Bismuth-doped crystals: change in volume per atom, substitution energy and distance to the site's neighbours

For 13 bismuth-doped crystals we have calculated the change in volume per atom, substitution energy and distance to the site's neighbours with PBE+D3(BJ), and the runs were done in VASP 6.6.1. The results are tabulated below.

| crystal | crystal structure | defect | change in volume (%) | substitution energy (eV) | mean distance to neighbours (Å) |
|---|---|---|---|---|---|
| Ga4TeSe2S | P3m1 | Bi-doped, cell of 32 atoms | -0.3 | 1.07 | 2.73 |
| Pt3Te2Se3S | P3m1 | Bi-doped, cell of 36 atoms | 1.6 | 0.35 | 2.74 |
| TiMoSeS3 | P3m1 | Bi-doped, cell of 24 atoms | 3.9 | 4.74 | 2.74 |
| GaInTeSe | R3m | Bi-doped, +1% biaxial strain in the (0001) plane, cell of 28 atoms | 0.2 | 1.04 | 2.77 |
| Mo2Se3S | P3m1 | Bi-doped, cell of 24 atoms | 4.5 | 5.48 | 2.80 |
| WSnSe4 | P-6m2 | Bi-doped, cell of 24 atoms | 1.3 | 0.52 | 2.83 |
| GeSn3Se8 | P-3m1 | Bi-doped, cell of 36 atoms | -0.4 | 0.81 | 2.86 |
| W3MoSe3S5 | Cm | Bi-doped, cell of 24 atoms | 2.6 | 2.30 | 2.87 |
| Mo2TeSe2S | P3m1 | Bi-doped, +1.6% biaxial strain in the (0001) plane, cell of 24 atoms | 0.3 | 1.29 | 2.88 |
| CrSiTe3 | R-3 | Bi-doped, cell of 30 atoms | 1.7 | 0.48 | 2.93 |
| Sb2As2Te3Se3 | R3m | Bi-doped, cell of 30 atoms | 1.0 | 1.47 | 2.98 |
| Te | P3_121 | Bi-doped, +1.2% biaxial strain in the (0001) plane, cell of 27 atoms | -0.7 | -0.22 | 2.99 |
| NbWS4 | P-6m2 | Bi-doped, cell of 24 atoms | 2.9 | 1.92 | 3.03 |

The distance to the site's neighbours is largest for Bi-doped NbWS4 (3.03 Å) and smallest for Bi-doped Ga4TeSe2S (2.73 Å). As far as this table goes, knowing the distance to the site's neighbours of a crystal tells one little about its substitution energy. Bi-doped Ga4TeSe2S and Bi-doped TiMoSeS3 have almost the same distance to the site's neighbours (2.73 Å and 2.74 Å), yet their values of substitution energy differ clearly: 1.07 eV against 4.74 eV.

Neutral defects throughout. The energies assume atoms are exchanged with the pure elements.